## The electron affinity and ionisation energy of films that contain tin from calculation

Each of the 7 films that contain tin in the table has been treated with optB86b-vdW in VASP, and the electron affinity and ionisation energy given there are the results of these calculations. The crystal structures had been relaxed beforehand with PBE.

```
crystal	crystal structure	film	electron affinity (eV)	ionisation energy (eV)
SnO2(001)	rutile	4.9 Å	6.01	6.4
SnS(010)	Pnma	6.0 Å	4.43	5.3
CdSnTe2(11-20)	R-3m	8.9 Å	4.42	4.8
Sn2PbS3(10-10)	P-3m1	14.5 Å	4.23	5.0
Ge3Sn(11-20)	R3m	8.5 Å, H-capped	4.03	4.6
SiGe2Sn(11-20)	R3m	8.4 Å, H-capped	3.81	4.7
SnPb2S3(010)	P2_1/m	8.4 Å	3.46	4.8
```

The table shows a general tendency for the ionisation energy to rise with the electron affinity, even if individual crystals depart from it. A comparison of Ge3Sn(11-20) with SnPb2S3(010) runs the other way. With 4.03 eV against 3.46 eV, the electron affinity of Ge3Sn(11-20) is larger, while its ionisation energy, 4.6 eV against 4.8 eV, is lower. Of the crystals listed, SnO2(001) has the largest electron affinity, at 6.01 eV, and SnPb2S3(010) the smallest, at 3.46 eV.